Below you'll find layer spacing, minimum direct gap and mean nearest-neighbour distance for 8 sheets that contain gallium. These are calculated values. I used the unnamed code with r2SCAN+D3(BJ)-ATM.

```
crystal	form	layer spacing (Å)	minimum direct gap (eV)	mean nearest-neighbour distance (Å)
GaInTe2	2 layers	8.8017	1.309	2.6846
GaInTeS	turned 180°, S over a hollow	8.3172	1.414	2.5880
Ga2TeSe	2 layers	8.3201	1.373	2.4975
Al2GaInTeSe3	4 layers	8.4391	1.295	2.4910
GaSe	2 layers	8.0933	2.093	2.4449
GaTeCl	3 layers	7.2814	2.762	2.3310
GaS	2 layers	7.8156	2.776	2.3273
Li3AlGa2S6	2 layers	5.1585	2.932	2.3183
```

For minimum direct gap, Li3AlGa2S6 is at the top with 2.932 eV. Al2GaInTeSe3 is at the bottom with 1.295 eV. Layer spacing and minimum direct gap tend to go opposite ways. Where the layer spacing is larger, the minimum direct gap is usually smaller. It doesn't hold for every pair. GaInTe2 has a layer spacing of 8.8017 Å and Al2GaInTeSe3 one of 8.4391 Å. Still, the minimum direct gap of GaInTe2 (1.309 eV) is larger than that of Al2GaInTeSe3 (1.295 eV). The 3 crystals that contain indium have a mean minimum direct gap of 1.339 eV. The others average 2.387 eV.